### Calculated density and mean nearest-neighbour distance of crystals that contain phosphorus

The following table covers 9 crystals that contain phosphorus. The density and mean nearest-neighbour distance given there were calculated in the unnamed plane-wave code with LDA. I should add that the mean atomic mass comes from the formula, not from the calculations.

```
crystal             density (g/cm³)  mean nearest-neighbour distance (Å)  mean atomic mass (u)
B4PN3 (Cm)                      3.4                                 1.61                    15
B2SbP (P-4m2)                   5.1                                 2.05                    44
Al3In5P4N4 (Cm)                 4.9                                 2.09                    52
Li3PSe2S2 (Fmm2)                2.9                                 2.22                    34
SrNbPS6 (P312)                  3.4                                 2.33                    45
Ru2PS (Pmm2)                    7.9                                 2.35                    66
Ga5As3P2 (R3m)                  5.0                                 2.37                    64
InP (zinc blende)               4.9                                 2.52                    73
CaMgHf2P4 (P4/mmm)              6.2                                 2.62                    68
```

- Crystals with a higher mean atomic mass tend, on the whole, to have a larger mean nearest-neighbour distance as well.
- An exception can be seen in B2SbP, whose mean atomic mass (44 u) is higher than that of Li3PSe2S2 (34 u), while its mean nearest-neighbour distance (2.05 Å) is smaller than that of Li3PSe2S2 (2.22 Å).
- In the table, CaMgHf2P4 has the largest mean nearest-neighbour distance and B4PN3 the smallest mean nearest-neighbour distance, with values of 2.62 Å and 1.61 Å respectively.